### Calculated band gap, formation energy and effective hole mass for crystals that contain phosphorus

Listed here are 10 crystals that contain phosphorus together with their band gap, formation energy and effective hole mass, each obtained from an LDA calculation in CP2K.

```
crystal	band gap (eV)	formation energy (eV/atom)	hole mass (mₑ)
InB5P3N3 (Amm2)	0.300	0.0097	0.10
MgPbAsP (I2_12_12_1)	0.317	-0.1368	0.10
Al4AsP3 (Pm)	0.375	-0.3091	0.21
Al2Ga2SbP3 (Pm)	0.486	-0.4097	0.30
Ga2BP3 (P3m1)	0.718	-0.2184	0.23
AlIn6P7 (I-4m2)	0.804	-0.2716	0.15
Mg2Ge2As3P (C2)	1.028	-0.2545	0.18
Al3AsP2 (Pmn2_1)	1.201	-0.5869	0.40
Al5GaAs3P3 (Pmm2)	1.212	-0.5271	0.26
MgP2O6 (C2/m)	4.916	-2.4076	2.06
```

As a rule, though with exceptions, a crystal whose band gap is larger has a lower formation energy. Not every pair follows it, however. For Mg2Ge2As3P the band gap is 1.028 eV and for Al2Ga2SbP3 it is 0.486 eV, so Mg2Ge2As3P has the larger band gap, but its formation energy of -0.2545 eV/atom is higher than the -0.4097 eV/atom found for Al2Ga2SbP3. The largest band gap in the set belongs to MgP2O6 (4.916 eV), and the smallest belongs to InB5P3N3 (0.300 eV).